# Point defects in crystals that contain niobium: defect formation energy and maximum shift of a host atom

This table lists the defect formation energy and maximum shift of a host atom of 10 point defects in crystals that contain niobium. The values were calculated with PET-OMat-S in UPET 0.3.1.

```
crystal,crystal structure,defect,defect formation energy (eV),max. shift of a host atom (Å)
ScNbO4,P2/c,"Sc interstitial, cell of 25 atoms",-0.38,0.44
Nb3Ge,Pm-3n,"H interstitial, cell of 33 atoms",-0.20,0.09
Nb2CN,Pmm2,"Nb vacancy (next to 2 C and 4 N), cell of 31 atoms",4.79,0.17
Na2TaNbO6,C2,"Na vacancy (site 2 of 2), cell of 29 atoms",3.75,0.51
Nb5Se4,I4/m,"Nb vacancy (12-fold site), cell of 26 atoms",1.57,0.15
TaNbO5,Pm,"H interstitial, cell of 29 atoms",2.40,0.04
NbCuPd6,P4/mmm,"Cu-on-Nb antisite, cell of 32 atoms",1.87,0.01
NbMoB4,Pmmm,"Nb vacancy, cell of 23 atoms",1.58,0.07
Ta2NbC3,P-3m1,"Nb vacancy, cell of 23 atoms",3.75,0.09
Lu2TaNbO8,P2,"Nb-on-Lu antisite (site 2 of 2), cell of 24 atoms",5.36,0.20
```

I could not find a clear trend between the defect formation energy and the maximum shift of a host atom in this table. I split the table into two groups. The 4 crystals that contain oxygen have a mean maximum shift of a host atom of 0.30 Å. For the rest, the mean is 0.10 Å. Every defect in this list is neutral. Atoms are exchanged with the pure elements to form it, and the energies are given on that basis.